Calculations with PBEsol in VASP 6.6.1 supplied the net spin moment per atom and density of states near the Fermi level for the 12 crystals of three elements listed here. The mean atomic mass in the table is not a result of the calculations. It follows directly from the chemical formula.

| crystal | structure | net moment per atom (μB) | mean atomic mass (u) | DOS within 0.2 eV of the Fermi level (states/eV per atom) |
|---|---|---|---|---|
| NiAsO3 | R-3c | 0.234 | 36 | 0.4 |
| MnGaNi2 | I4/mmm | 1.006 | 61 | 0.5 |
| Zr2VN3 | Immm | 0.198 | 46 | 0.5 |
| VAlO3 | R32 | 0.400 | 25 | 0.5 |
| MnInGe | P4/nmm | 0.748 | 81 | 0.6 |
| MnPtTe2 | Imm2 | 0.862 | 126 | 0.6 |
| Fe5Pd4Pt | P4/mmm | 1.622 | 90 | 0.6 |
| MgCoO2 | R-3m | 0.750 | 29 | 0.7 |
| Mn2Co3S2 | R-3m | 1.045 | 50 | 0.8 |
| GdFe2Ge2 | I4/mmm | 1.292 | 83 | 1.0 |
| Fe2Pd3Pt3 | P4mm | 1.066 | 127 | 1.1 |
| DyFeCo4 | P-6m2 | 2.116 | 76 | 2.1 |

The spread in net spin moment per atom is bounded by Zr2VN3, at 0.198 μB, and DyFeCo4, at 2.116 μB. There is a general tendency for the net spin moment per atom to be larger where the density of states near the Fermi level is higher. The trend fails for MnInGe against MnGaNi2: MnInGe leads in density of states near the Fermi level (0.6 states/eV per atom against 0.5 states/eV per atom), but its net spin moment per atom is smaller (0.748 μB against 1.006 μB). Those 4 crystals that contain iron average 1.524 μB in net spin moment per atom, while the remaining ones average 0.655 μB.